The table lists the work function and density of states near the Fermi level of 12 films with (010) faces that contain germanium, calculated with PBEsol in VASP 6.6.1.

| crystal | crystal structure | film | work function (eV) | DOS within 0.2 eV of the Fermi level (states/eV per atom) |
|---|---|---|---|---|
| TiPt2Ge3(010) | – | 12 Å, Ti at the surface | 3.38 | 0.70 |
| Ca2GeSn(010) | – | 9 Å, Ca at the surface | 3.48 | 0.67 |
| HfTiSiGe(010) | P2_1/m | 3.7 Å | 4.19 | 1.24 |
| VWSi3Ge(010) | Amm2 | 6.8 Å | 4.31 | 0.79 |
| Ti5Al2Ge8(010) | – | 11 Å, Al at the surface | 4.47 | 0.70 |
| Ta2GeTe(010) | Imm2 | 3.6 Å | 4.56 | 1.04 |
| Si2Ge2SnC(010) | Imm2 | 3.8 Å | 4.56 | 0.41 |
| Rh2SiGe(010) | Pmc2_1 | 12.9 Å | 4.64 | 0.34 |
| Ti5Si2Ge8(010) | – | 11 Å, Si at the surface | 4.65 | 0.54 |
| PdPtGe2(010) | Pmn2_1 | 17.2 Å | 4.73 | 0.39 |
| CoPtSiGe(010) | Pmc2_1 | 18.1 Å | 4.74 | 0.32 |
| NiPtSiGe(010) | Pmc2_1 | 5.9 Å | 4.80 | 0.63 |

HfTiSiGe(010) has the highest density of states near the Fermi level in the table, 1.24 states/eV per atom, and CoPtSiGe(010) the lowest density of states near the Fermi level, 0.32 states/eV per atom. Where the work function is larger, the density of states near the Fermi level is usually lower. Compare Ta2GeTe(010) and Ca2GeSn(010): the work function of Ta2GeTe(010) is larger (4.56 eV against 3.48 eV), but its density of states near the Fermi level is higher (1.04 states/eV per atom against 0.67 states/eV per atom).